Listed below are the minimum direct gap, ionisation energy and electron affinity of 7 films that contain nitrogen, as calculated using HSE06@PBE and the GPAW 26.7.0 code. The crystal structures had previously been relaxed with PBEsol.

```
crystal,crystal structure,film,minimum direct gap (eV),ionisation energy (eV),electron affinity (eV)
YN(001),rock salt,7.3 Å,1.44,3.886,2.447
InAlN2(110),I-42d,10.0 Å,2.30,6.151,4.061
Al3InN4(010),Cm,4.8 Å,2.33,6.100,3.774
Ga5InN6(10-10),P31m,4.9 Å,2.34,6.617,4.281
AlBPN(11-20),R3m,6.3 Å,2.58,5.740,3.478
Ca2HN(10-10),P-3m1,6.0 Å,2.96,4.254,1.299
GaBN2(11-20),R3m,8.6 Å,3.38,6.113,2.740
```

The electron affinity tends to be larger where the ionisation energy is higher, although the trend is not strict. One departure from the trend involves Ca2HN(10-10) and YN(001): Ca2HN(10-10) has the higher ionisation energy of the two (4.254 eV versus 3.886 eV) but the smaller electron affinity (1.299 eV versus 2.447 eV).